We calculated the Fermi velocity and volume per atom of 12 crystals of two elements with vdW-DF-cx, using SIESTA, and collected the results in this table.

```
crystal     structure  mean Fermi velocity (×10⁵ m/s)  volume per atom (Å³)
TiAl        NiAs type                           3.051                  16.6
ScGa3      Cu3Au type                           7.026                  17.1
In2Si    antifluorite                           9.136                  25.4
TlBi2          P6/mmm                          10.479                  32.0
CuO          P4_2/mmc                           3.080                  10.9
Rh2Bi    antifluorite                           5.901                  19.9
CuSn        NiAs type                          11.412                  18.8
Ga2Pt    antifluorite                          10.053                  17.8
Co2Ag       CdI2 type                           4.086                  12.8
YSe         rock salt                           8.573                  23.5
VB2            P6/mmm                           4.950                   7.8
RhIr           P4/mmm                           6.104                  13.9
```

On the whole, a larger volume per atom goes along with a higher Fermi velocity in this table. TiAl doesn't follow this tendency: its volume per atom is larger than that of VB2 (16.6 Å³ against 7.8 Å³), yet its Fermi velocity is lower (3.051 ×10⁵ m/s against 4.950 ×10⁵ m/s). In2Si breaks the pattern too when set against CuSn. Its volume per atom is larger (25.4 Å³ compared with 18.8 Å³), but the Fermi velocity of In2Si (9.136 ×10⁵ m/s) is lower than that of CuSn (11.412 ×10⁵ m/s). The highest Fermi velocity in the table belongs to CuSn, at 11.412 ×10⁵ m/s, and the lowest Fermi velocity belongs to TiAl, at 3.051 ×10⁵ m/s.